In this section we compare 14 crystals that contain yttrium. With MACE-MPA-0 in MACE, we calculate their density and mean nearest-neighbour distance, which the table lists. Unlike the other columns, the mean atomic mass is not a calculated result but follows from the formula.

| crystal | structure | density (g/cm³) | mean nearest-neighbour distance (Å) | mean atomic mass (u) |
|---|---|---|---|---|
| YScNb2O8 | P1 | 5.2 | 2.03 | 37 |
| La5Y3H8O8 | P-4m2 | 5.3 | 2.35 | 46 |
| YMn6Ge6 | P6/mmm | 7.4 | 2.56 | 66 |
| Ba2YCu3O8 | P4/mmm | 6.3 | 2.14 | 49 |
| YSc2InN4 | C2/m | 5.7 | 2.29 | 44 |
| YSc2AlN4 | C2/m | 4.7 | 2.21 | 33 |
| YPtGe | half-Heusler | 8.9 | 2.79 | 119 |
| YScSi3N4O3 | Cmm2 | 3.8 | 1.79 | 27 |
| Y2ScInN4 | R3m | 6.0 | 2.37 | 49 |
| YP2 | P6/mmm | 4.5 | 2.62 | 50 |
| YSc3Ga3In2N9 | P31m | 6.3 | 2.18 | 44 |
| YAl3Ru2 | P6/mmm | 6.0 | 2.64 | 62 |
| YNiSb | half-Heusler | 6.9 | 2.76 | 90 |
| LiY2Al | Heusler | 3.7 | 3.15 | 53 |

LiY2Al has the largest mean nearest-neighbour distance in the table (3.15 Å), and YScSi3N4O3 has the smallest mean nearest-neighbour distance (1.79 Å). The mean nearest-neighbour distance and the mean atomic mass mostly rise together: a larger mean nearest-neighbour distance usually comes with a higher mean atomic mass. The trend breaks for YSc2InN4 and Ba2YCu3O8. Although the mean nearest-neighbour distance of YSc2InN4 is larger (2.29 Å, compared with 2.14 Å for Ba2YCu3O8), the mean atomic mass of YSc2InN4 is lower (44 u, compared with 49 u).